Table of densities of states near the Fermi level: crystals of four elements

Calculations with rev-vdW-DF2 in Quantum ESPRESSO give the densities of states near the Fermi level of the 14 crystals of four elements collected in the table. The mean atomic mass is not a result of the calculations. It follows directly from the chemical formula.

```
crystal            mean atomic mass (u)  DOS within 0.2 eV of the Fermi level (states/eV per atom)
Si4Ge3SnC2 (R3m)                   47.3                                                       0.25
BeIn2SiC2 (P-6m2)                  48.5                                                       0.22
Si3SnPbC3 (R3m)                    55.8                                                       0.22
AlBSbAs (R3m)                      58.6                                                       0.34
InBSbP (R3m)                       69.6                                                       0.34
BeAu2SiC2 (P-6m2)                  75.8                                                       0.37
TaWMoN3 (R3)                       83.8                                                       0.49
WSn2Se3S3 (P3m1)                   83.8                                                       0.22
HfNbMoSe6 (P3m1)                   93.5                                                       0.45
ReWTeS3 (P3m1)                     99.0                                                       0.36
ScInSbI (P-6m2)                   102.1                                                       0.89
ZrHfWSe6 (P3m1)                   103.0                                                       0.27
NiPtTeS (R3m)                     103.4                                                       0.68
Hf2Ge2SnC (P3m1)                  105.5                                                       0.51
```

On the whole, the density of states near the Fermi level is higher where the mean atomic mass is higher, though the tendency is not without exceptions. Not every pair fits, however. For ZrHfWSe6 and TaWMoN3 the mean atomic mass is 103.0 u and 83.8 u, and the density of states near the Fermi level is 0.27 states/eV per atom and 0.49 states/eV per atom, so the higher mean atomic mass here goes with the lower density of states near the Fermi level. A similar departure is seen with WSn2Se3S3 and AlBSbAs. The mean atomic mass of WSn2Se3S3 is higher than that of AlBSbAs, 83.8 u against 58.6 u, but its density of states near the Fermi level, 0.22 states/eV per atom, is lower than that of AlBSbAs, which is 0.34 states/eV per atom.